Shear modulus and lattice parameter a for crystals of space group P3m1 that contain selenium

Listed: shear modulus and lattice parameter a of 9 crystals of space group P3m1 that contain selenium. All values were calculated with r2SCAN in GPAW.

| crystal | shear modulus (GPa) | a (Å) |
|---|---|---|
| Cd2TeSe | 14.5 | 4.477 |
| MgCdHgSe3 | 15.1 | 4.315 |
| Cd3HgSeS3 | 15.7 | 4.209 |
| ZnCd2Se3 | 18.3 | 4.209 |
| ZnCdSe2 | 20.3 | 4.148 |
| ZnHgSeS | 20.5 | 4.065 |
| Zn2CdSe3 | 23.5 | 4.095 |
| Zn3HgSe2S2 | 25.8 | 3.985 |
| Zn3HgSeS3 | 26.8 | 3.907 |

The shear modulus and the lattice parameter a tend to move in opposite directions. Zn2CdSe3 and ZnHgSeS run against this. Zn2CdSe3 has the higher shear modulus (23.5 GPa against 20.5 GPa), but its lattice parameter a, 4.095 Å, is larger than the 4.065 Å of ZnHgSeS. The 6 crystals that contain zinc have a mean shear modulus of 22.5 GPa, the others one of 15.1 GPa. Of all entries, the shear modulus is highest for Zn3HgSeS3, at 26.8 GPa, and lowest for Cd2TeSe, at 14.5 GPa. Calculations like these leave open whether all of the crystals can be made, and some of them exist only on paper.